### Crystals that contain oxygen: band gaps

Calculated values, PBE in Quantum ESPRESSO 7.5: band gaps for 11 crystals that contain oxygen, one row per crystal. I used structures relaxed beforehand with PBEsol. Unlike the other columns, the mean atomic mass is not computed but read off the formula.

```
crystal           structure  mean atomic mass (u)  band gap (eV)
Bi2SeO2              I4/mmm                105.79            0.5
SrTaO3     cubic perovskite                 63.31            0.0
LaSb5O12               R-3m                 52.21            3.3
Sr2HfTiO6              Amm2                 49.76            2.7
GaInO3             P6_3/mmc                 46.51            1.6
Ti2S3O                 Amm2                 34.65            0.0
NaGeNO               Pca2_1                 31.41            3.0
Sc3AlO6                  Cm                 25.78            3.7
Mg4TiSiO8             F-43m                 21.51            4.7
SiO2               P4_32_12                 20.03            5.6
NaNO3                  R-3c                 17.00            3.1
```

On the whole the mean atomic mass falls as the band gap rises, with some exceptions. I note LaSb5O12 as an exception. Against Ti2S3O, it has the larger band gap (3.3 eV against 0.0 eV), while its mean atomic mass is higher (52.21 u against 34.65 u).